# Density and mean nearest-neighbour distance for crystals that contain beryllium

We calculated density and mean nearest-neighbour distance for 13 crystals that contain beryllium. The method was SevenNet-0. The program was SevenNet. The results are listed below. Unlike the other columns, the mean atomic mass needs no calculation. It is fixed by the formula.

| crystal | density (g/cm³) | mean atomic mass (u) | mean nearest-neighbour distance (Å) |
|---|---|---|---|
| BeO (zinc blende) | 2.972 | 12.5 | 1.656 |
| Be4SO3 (Imma) | 2.734 | 14.5 | 1.695 |
| ZnBe3SO3 (Pm) | 3.531 | 21.6 | 1.723 |
| ZnBeO2 (I-42d) | 4.748 | 26.6 | 1.756 |
| RbNaBeF4 (P6_3) | 2.679 | 27.6 | 1.853 |
| Li2Be2CS (P4mm) | 2.123 | 12.7 | 2.055 |
| HfTi3Be4Si4 (P2/m) | 4.981 | 39.2 | 2.311 |
| Be2TeSe (P-4m2) | 4.640 | 56.1 | 2.319 |
| Be2Ge (antifluorite) | 3.733 | 30.2 | 2.357 |
| TiBeCo2 (Heusler) | 6.636 | 43.7 | 2.422 |
| LiBeAs (P4/nmm) | 3.458 | 30.3 | 2.452 |
| Be7HgTe8 (Pm) | 5.519 | 80.3 | 2.465 |
| BeNiPt2 (P4/mmm) | 14.874 | 114.5 | 2.563 |

The density ranges from 2.123 g/cm³ for Li2Be2CS to 14.874 g/cm³ for BeNiPt2. Crystals with a higher mean atomic mass mostly have a higher density as well. Compare LiBeAs with ZnBeO2. The mean atomic mass of LiBeAs, 30.3 u, is higher than the 26.6 u of ZnBeO2. The density of LiBeAs, 3.458 g/cm³, is lower than the 4.748 g/cm³ of ZnBeO2. This goes against the tendency. Compared with ZnBeO2, the crystal LiBeAs has heavier atoms and a lower density. More room per atom explains this. The volumes per atom are 14.55 Å³ for LiBeAs and 9.30 Å³ for ZnBeO2. RbNaBeF4 and BeO are a further exception. RbNaBeF4 has the higher mean atomic mass, at 27.6 u against 12.5 u. Its density is still lower, at 2.679 g/cm³ against 2.972 g/cm³. The volume per atom is 17.13 Å³ for RbNaBeF4 and 6.99 Å³ for BeO. This difference outweighs the heavier atoms of RbNaBeF4. That is why RbNaBeF4 is less dense than BeO. Some crystals in this set exist only on paper. Calculations of this kind cannot tell which ones can be made.